### Calculated distance to the site's neighbours and substitution energy of point defects in crystals that contain phosphorus

The data set covers 17 point defects in crystals that contain phosphorus. Their distance to the site's neighbours and substitution energy are computed values, from PBEsol calculations run in VASP.

| crystal | crystal structure | defect | mean distance to neighbours (Å) | substitution energy (eV) |
|---|---|---|---|---|
| GaP | zinc blende | Sn-doped, cell of 32 atoms | 2.538 | 2.102 |
| AlGa3P4 | P-4m2 | Si-doped, cell of 32 atoms | 2.388 | 1.737 |
| AlGa4InP6 | P3m1 | Fe-doped, cell of 36 atoms | 2.262 | 1.724 |
| Au2P3 | C2/m | C-doped, cell of 30 atoms | 1.800 | 1.693 |
| Ga5InAs3P3 | Pm | Sn-doped, cell of 24 atoms | 2.573 | 1.651 |
| AlInP2 | I-42d | Cd-doped, cell of 32 atoms | 2.541 | 1.140 |
| AlGa2As2P | I-4m2 | Zn-doped, cell of 30 atoms | 2.416 | 1.136 |
| GaInSbP | P3m1 | N-doped, cell of 32 atoms | 2.209 | 1.095 |
| Ti2P | P-62m | Se-doped, cell of 27 atoms | 2.647 | 0.882 |
| ZnSnP2 | I-42d | Cu-doped, cell of 32 atoms | 2.266 | 0.746 |
| CoP3 | Im-3 | Ru-doped, cell of 32 atoms | 2.288 | 0.725 |
| AlInAsP | R3m | Zn-doped, cell of 28 atoms | 2.383 | 0.669 |
| Na4PBr | R-3m | S-doped, cell of 24 atoms | 2.917 | 0.558 |
| AlP | zinc blende | As-doped, cell of 32 atoms | 2.437 | 0.316 |
| BPO4 | I-4 | V-doped, cell of 30 atoms | 1.705 | 0.216 |
| Al2In2SbP3 | Pm | As-doped, cell of 32 atoms | 2.535 | 0.098 |
| Nb2PC | P6_3/mmc | Ta-doped, cell of 32 atoms | 2.195 | 0.096 |

At 2.102 eV, the substitution energy of Sn-doped GaP is the highest in the table, whereas that of Ta-doped Nb2PC, at 0.096 eV, is the lowest. The substitution energy of a crystal here gives little indication of its distance to the site's neighbours. The pure elements serve as the source and sink of exchanged atoms, and all defects are neutral.